We begin with a table of 14 crystals that contain potassium and their minimum direct gaps. The values come from calculations with r2SCAN, carried out in Quantum ESPRESSO. These calculations start from structures that had been relaxed with PBEsol, not with the method used for the values themselves. The column with the mean atomic mass is not calculated. Its values follow from the formula of each crystal.

| crystal | structure | mean atomic mass (u) | minimum direct gap (eV) |
|---|---|---|---|
| K2ZnC2O6 | R-3m | 24 | 3.68 |
| KHS | P2_1/m | 24 | 3.89 |
| K2MgF4 | I4/mmm | 25 | 7.64 |
| KScTi2O6 | Pmm2 | 28 | 3.76 |
| KF | rock salt | 29 | 6.91 |
| K2S | antifluorite | 37 | 2.98 |
| KLaTi2O6 | I-42m | 37 | 2.51 |
| KNbS3 | Amm2 | 46 | 1.25 |
| KCu3S2 | C2/m | 49 | 0.88 |
| CsKHCl | P4mm | 52 | 3.68 |
| KBr | CsCl type | 60 | 5.04 |
| RbK5Br6 | C2/m | 63 | 5.00 |
| RbKIBr | P4/mmm | 83 | 4.69 |
| K2PtBr6 | P4/mnc | 84 | 1.67 |

- If we compare the minimum direct gap with the mean atomic mass, no clear pattern appears in this set of crystals.
- Among the crystals in the table, K2MgF4 has the largest minimum direct gap (7.64 eV), and KCu3S2 has the smallest minimum direct gap (0.88 eV).
- If we take the 4 crystals that contain sulfur, their mean minimum direct gap is 2.25 eV. For the remaining crystals it is 4.46 eV.